**Worked example: volume per atom and band gap for crystals of space group R3m that contain iodine**

This exercise uses calculated data for 12 crystals of space group R3m that contain iodine. The table gives volume per atom and band gap, obtained with PBE+D3(BJ) in VASP. The mean atomic masses require no calculation. They are taken from the formulas.

| crystal | volume per atom (Å³) | mean atomic mass (u) | band gap (eV) |
|---|---|---|---|
| CaMgPI | 25.7 | 55.6 | 1.826 |
| NaYI2F2 | 25.5 | 67.3 | 0.563 |
| NiIBr | 25.2 | 88.5 | 0.289 |
| SnSb2P2I2 | 26.9 | 96.9 | 0.000 |
| LaYGeI2 | 34.0 | 110.8 | 0.238 |
| Mg2PbI6 | 36.0 | 113.0 | 2.456 |
| NbSbI | 26.4 | 113.9 | 0.000 |
| HgPI | 30.6 | 119.5 | 0.000 |
| Zn2PbI6 | 34.3 | 122.2 | 1.385 |
| Cd2PbI6 | 37.3 | 132.6 | 1.874 |
| AgBiSbI | 30.2 | 141.4 | 0.000 |
| Hg2PbI6 | 37.6 | 152.2 | 1.114 |

- Look at the column for the volume per atom. Its largest entry, 37.6 Å³, is that of Hg2PbI6. Its smallest entry, 25.2 Å³, is that of NiIBr.
- A tendency appears when we sort by the mean atomic mass. As the mean atomic mass becomes higher, the volume per atom mostly becomes larger.
- An example against the trend is AgBiSbI compared with Mg2PbI6. With 141.4 u against 113.0 u, AgBiSbI has the higher mean atomic mass. Its volume per atom, however, is smaller: 30.2 Å³ against 36.0 Å³.
- We find the same kind of exception for NiIBr and CaMgPI. Here NiIBr has the higher mean atomic mass, 88.5 u compared with 55.6 u. Its volume per atom should then follow the tendency. Instead, the volume per atom of NiIBr is smaller, at 25.2 Å³ compared with 25.7 Å³ for CaMgPI.

With PBE+D3(BJ), calculated band gaps usually come out smaller than measured band gaps.